## Calculated formation energy, net spin moment per atom, density and volume per atom of crystals of three elements

The table below lists the formation energy, net spin moment per atom, density and volume per atom of 6 crystals of three elements, as calculated with r2SCAN in the unnamed code.

| crystal | structure | formation energy (eV/atom) | net moment per atom (μB) | density (g/cm³) | volume per atom (Å³) |
|---|---|---|---|---|---|
| ScCrO3 | R3c | −3.1196 | 0.000 | 4.58 | 10.5 |
| Ti2Al5Ag | Amm2 | −0.3120 | 0.087 | 4.44 | 15.8 |
| Al4FeOs | Pmc2_1 | −0.3299 | 0.187 | 7.21 | 13.6 |
| Ti5VO10 | Amm2 | −3.1593 | 0.312 | 4.05 | 11.5 |
| MnRu5Sn6 | C2/m | −0.0931 | 0.518 | 8.95 | 19.7 |
| Gd2BiO2 | I4/mmm | −2.8594 | 2.797 | 8.85 | 20.8 |

By and large, net spin moment per atom and volume per atom rise together in this table, with a larger net spin moment per atom usually meaning a larger volume per atom. Compare Ti5VO10 with Ti2Al5Ag. The net spin moment per atom of Ti5VO10 is 0.312 μB, that of Ti2Al5Ag 0.087 μB, and yet the volume per atom of Ti5VO10 (11.5 Å³) is smaller than that of Ti2Al5Ag (15.8 Å³).